Computed with PBEsol (unnamed code): mean nearest-neighbour distance, minimum direct gap and surface energy for 13 films with (100) faces.

```
crystal         crystal structure    film  mean nearest-neighbour distance (Å)  minimum direct gap (eV)  surface energy (J/m²)
Sr5TeSe4(100)                I4/m  19.9 Å                                 3.04                      1.9                  0.538
AlGa4Bi5(100)                Imm2   4.5 Å                                 2.71                      1.0                  0.363
MgZn2Te3(100)                Imm2   4.4 Å                                 2.59                      2.6                  0.283
InAgSe2(100)               P4/nmm   7.9 Å                                 2.56                      0.3                  0.434
MgZn4S5(100)                 Imm2   7.6 Å                                 2.28                      2.6                  0.535
GeSn2C(100)                Pmn2_1   7.8 Å                                 2.27                      0.5                  0.892
In2BAs3(100)                 Imm2   5.9 Å                                 2.26                      0.4                  0.545
Ba2SnPbO6(100)               I4/m   8.9 Å                                 2.16                      0.6                  0.971
HfO2(100)                  P2_1/c   5.0 Å                                 1.99                      3.6                  1.648
ZrTiO4(100)                 I-4m2   9.7 Å                                 1.93                      2.7                  0.803
GaCuO2(100)                Pna2_1  13.3 Å                                 1.86                      0.3                  0.797
TiGeO4(100)                  Cmmm  12.8 Å                                 1.85                      1.6                  0.638
MgGa2SiN4(100)              I-42m  11.4 Å                                 1.82                      0.2                  3.301
```

There is no clear relation between the minimum direct gap and the mean nearest-neighbour distance in this table. Mean minimum direct gap: 0.5 eV for the 3 crystals that contain gallium, 1.7 eV for the others. HfO2(100) has the largest minimum direct gap (3.6 eV), MgGa2SiN4(100) the smallest (0.2 eV).